**Survey of elastic constant C12, shear modulus and minimum optical phonon frequency in crystals of space group P-6**

This table collects the elastic constant C12, shear modulus and minimum optical phonon frequency of 9 crystals of space group P-6. The values come from MACE-MPA-0 calculations carried out in MACE.

```
crystal      C12 (GPa)  shear modulus (GPa)  min. optical phonon at Γ (cm⁻¹)
Ca3Cu3SbAsP         47                 27.6                              -34
Hf3Sn3P5N3          52                 20.1                             -121
Ge3Sn3N8            95                 47.4                              -83
Zr3Si3N8           101                 13.8                             -212
Ti3Si3N8           106                 42.5                             -159
Ti2Ru2AsP          134                 84.8                               65
Hf3Si3N8           156                 18.6                             -151
Ta3Pt3SiGe2        184                 57.6                               45
TiTaN2             225                109.8                               99
```

Of all entries, TiTaN2 has the highest minimum optical phonon frequency, at 99 cm⁻¹. Zr3Si3N8 has the lowest, at -212 cm⁻¹. Where the minimum optical phonon frequency is higher, the shear modulus is mostly higher too. Compare Hf3Sn3P5N3 and Ti3Si3N8. The minimum optical phonon frequency is higher for Hf3Sn3P5N3 (-121 cm⁻¹) than for Ti3Si3N8 (-159 cm⁻¹), while the shear modulus is lower for Hf3Sn3P5N3 (20.1 GPa) than for Ti3Si3N8 (42.5 GPa). Replacing one element by the next member of its group does not shift the minimum optical phonon frequency consistently: Ti3Si3N8 -159 cm⁻¹, Zr3Si3N8 -212 cm⁻¹, Hf3Si3N8 -151 cm⁻¹. Crystals that contain nitrogen, 6 in number, show a mean minimum optical phonon frequency of -104 cm⁻¹, while the others show 25 cm⁻¹. Negative entries in the table denote imaginary phonon frequencies. Their presence indicates that the structure is not stable in this form.